The calculations used MACE-MPA-0 as implemented in MACE. They were carried out for 20 crystals of space group I4mm. The table gives the resulting volume per atom, density and formation energy.

\begin{tabular}{lrrr}
\hline
crystal & volume per atom (Å³) & density (g/cm³) & formation energy (eV/atom) \\
\hline
Ba2Ca2BiSbS & 36.604 & 4.65 & -1.3431 \\
In4Tl4IBr4Cl3 & 34.187 & 5.55 & -0.8782 \\
BaCa3Sb2O & 28.653 & 4.28 & -1.6663 \\
Ca4SbAsO & 24.964 & 3.54 & -1.7187 \\
LuVHg & 21.035 & 11.22 & 0.1315 \\
EuPtGe3 & 20.708 & 9.06 & -0.6666 \\
SrPd2AsP & 19.158 & 7.04 & -0.7949 \\
RbScTiO4 & 15.409 & 3.73 & -2.7976 \\
Sr3HfSnO7 & 14.813 & 6.28 & -2.9356 \\
ZrSnPb2O6 & 14.693 & 8.14 & -2.0649 \\
CaLaScO4 & 14.343 & 4.76 & -3.4056 \\
ZrTiGe2O6 & 14.173 & 4.46 & -2.3309 \\
TaW4Si9Ge & 13.841 & 9.93 & -0.3181 \\
SmYCuO4 & 13.063 & 6.66 & -2.7928 \\
TiAl2Co2 & 12.995 & 5.61 & -0.4890 \\
Cu6PbO5 & 12.722 & 7.27 & -0.4315 \\
GdInCuO4 & 12.491 & 7.59 & -1.9775 \\
MnFeNi & 11.405 & 8.23 & 0.0235 \\
Li6PbO5 & 10.425 & 4.36 & -1.7456 \\
ZrTi3VN5 & 10.109 & 5.84 & -1.5770 \\
\hline
\end{tabular}

The largest volume per atom in the table belongs to Ba2Ca2BiSbS, with 36.604 Å³. The smallest belongs to ZrTi3VN5, with 10.109 Å³. In this table, the density does not follow the volume per atom in any clear way. Mean atomic mass and volume per atom determine the density. Their quotient, in u per Å³, times 1.6605 yields the density in g/cm³. The 3 crystals that contain antimony have a mean volume per atom of 30.074 Å³. The others have a mean of 15.622 Å³.